**Worked example: density, formation energy and lattice parameter a of crystals of space group P-6 that contain cobalt**

Using GPAW 26.7.0 at the PBEsol level, we computed the density, formation energy and lattice parameter a of 12 crystals of space group P-6 that contain cobalt. The table collects these results. The column with the mean atomic mass comes straight from the formula, not from the calculations.

| crystal | density (g/cm³) | formation energy (eV/atom) | a (Å) | mean atomic mass (u) |
|---|---|---|---|---|
| Ti3Co3Si2Ge | 6.459 | -0.801 | 6.0246 | 49.91 |
| Ti3Co3SiGe2 | 6.959 | -0.727 | 6.0399 | 54.86 |
| Nb3Co3Si2Ge | 8.066 | -0.630 | 6.1650 | 64.92 |
| Zr3Co3SiGe2 | 7.773 | -0.781 | 6.3139 | 69.31 |
| Co3Pd3Si2Ge | 9.142 | -0.468 | 6.0423 | 69.43 |
| Nb3Co3SiGe2 | 8.529 | -0.546 | 6.2056 | 69.87 |
| Co3Mo3SiGe2 | 9.133 | -0.275 | 6.0201 | 70.89 |
| Hf3Co3Si2Ge | 10.849 | -0.810 | 6.2574 | 93.45 |
| Hf3Co3SiGe2 | 11.239 | -0.749 | 6.2739 | 98.40 |
| Ta3Co3SiGe2 | 12.141 | -0.498 | 6.2019 | 99.22 |
| Hf3ZnGa3Co2 | 11.108 | -0.547 | 6.8849 | 103.10 |
| Hf3Zn2Ga3Co | 10.701 | -0.406 | 6.6453 | 103.81 |

Compare the lattice parameter a with the mean atomic mass: where one is larger, the other is usually higher too. The tendency does not hold for Nb3Co3Si2Ge and Co3Mo3SiGe2. The lattice parameter a of Nb3Co3Si2Ge is larger, 6.1650 Å against 6.0201 Å, but its mean atomic mass, 64.92 u, is lower than that of Co3Mo3SiGe2, 70.89 u. Split the table into the 4 crystals that contain hafnium and the rest. The mean lattice parameter a is 6.5154 Å in the first group and 6.1267 Å in the second.

Not all of these crystals need be possible to make. The calculations do not settle that question, and some entries exist only on paper.